# The band gaps of crystals of space group P3m1

For 13 crystals of space group P3m1, the band gaps were computed with SCAN in GPAW 26.7.0, and the results appear in the table. The atomic positions and cells came from an earlier relaxation with r2SCAN. No calculation was needed for the mean atomic mass, which followed from each formula.

| crystal | band gap (eV) | mean atomic mass (u) |
|---|---|---|
| Al2GaAsP2 | 1.76 | 43.4 |
| MgCdSe2 | 1.71 | 73.7 |
| ZrSiC2 | 1.09 | 35.8 |
| MgZn2TeSe2 | 0.93 | 73.4 |
| Si3Ge | 0.58 | 39.2 |
| SiGe | 0.44 | 50.4 |
| Cd2HgSe3 | 0.18 | 110.4 |
| MoSi2C3 | 0.00 | 31.4 |
| Si3Sn | 0.00 | 50.7 |
| MgAl2GeC | 0.00 | 32.6 |
| Si2GeSn | 0.00 | 61.9 |
| Ge3Sn2Pb4C3 | 0.00 | 110.0 |
| Si5Ge6Pb | 0.00 | 65.3 |

No clear link between the band gap and the mean atomic mass emerged from these values. Averaged over the 3 crystals that contain tin, the band gap came to 0.00 eV. For the others it was 0.67 eV.